The table gives band gaps for 6 crystals of three elements, calculated with vdW-DF-cx in SIESTA. Crystal structures were relaxed with rev-vdW-DF2 before these calculations. The column of mean atomic mass needs no calculation, only the formula.

```
crystal,band gap (eV),mean atomic mass (u)
WSnTe4 (P3m1),0.000,135.5
Sc2Ge2Te5 (P-3m1),0.646,97.0
GeSnSe2 (P2_1/m),0.583,87.3
CrTeSe (P3m1),0.000,86.2
ScB3N4 (Pm),0.659,16.7
AlBN2 (P3m1),1.916,16.5
```

For ScB3N4 and AlBN2 the mean atomic mass is nearly equal, 16.7 u against 16.5 u, whilst the band gap is 0.659 eV against 1.916 eV. Broadly, as the mean atomic mass rises here, the band gap falls. Sc2Ge2Te5 and CrTeSe are an exception. The mean atomic mass of Sc2Ge2Te5, 97.0 u, exceeds that of CrTeSe, 86.2 u, yet the band gap of Sc2Ge2Te5 is larger: 0.646 eV against 0.000 eV. Taking the 3 crystals that contain tellurium, the band gap averages 0.215 eV, against 1.053 eV for the remainder.